### Table of volume per atom and density for crystals of space group P3m1

Using UPET at the PET-OMat-S+D3(BJ) level, we calculated the volume per atom and density of 8 crystals of space group P3m1. The results are tabulated below. Unlike the other columns, the mean atomic mass requires no calculation, as it is fixed by the formula. The calculations cannot confirm that all of these crystals can be made. Some have so far been described only on paper.

| crystal | volume per atom (Å³) | mean atomic mass (u) | density (g/cm³) |
|---|---|---|---|
| W2Mo2SeS7 | 17.8 | 71.9 | 6.696 |
| GaIn5Te2Se4 | 30.3 | 101.2 | 5.548 |
| TiZnN2 | 10.6 | 35.3 | 5.540 |
| Sn4TeS7 | 24.0 | 68.9 | 4.772 |
| Zr4Se3S5 | 22.8 | 63.5 | 4.630 |
| ScAl2InN4 | 12.6 | 33.7 | 4.427 |
| Mg2IBr3 | 28.1 | 69.2 | 4.086 |
| AlInP2 | 22.8 | 50.9 | 3.716 |

GaIn5Te2Se4 tops the table for volume per atom with 30.3 Å³, while TiZnN2 comes last with 10.6 Å³. As a rule, though not in every case, the volume per atom is larger where the mean atomic mass is higher. For W2Mo2SeS7 and Sn4TeS7 the pattern is reversed: W2Mo2SeS7 has the higher mean atomic mass (71.9 u vs 68.9 u) but the smaller volume per atom (17.8 Å³ vs 24.0 Å³).